This table contains 6 crystals of three elements and their elastic constant C33 and volume per atom, each calculated with PET-OMat-S+D3(BJ) in UPET.

| crystal | C33 (GPa) | volume per atom (Å³) |
|---|---|---|
| Ga2AsP (P3m1) | 160.3 | 21.54 |
| Cd6SeS5 (P-62m) | 131.2 | 20.79 |
| Sc2Zn2S5 (P-3m1) | 84.1 | 18.54 |
| MoTeSe (P-6m2) | 74.5 | 21.84 |
| ZrSn3Se8 (P-3m1) | 30.7 | 25.53 |
| ZrMo2O8 (P-3m1) | 16.3 | 16.60 |

No consistent relation between the volume per atom and the elastic constant C33 is apparent here. The 3 crystals that contain selenium have a mean volume per atom of 22.72 Å³, the others one of 18.89 Å³.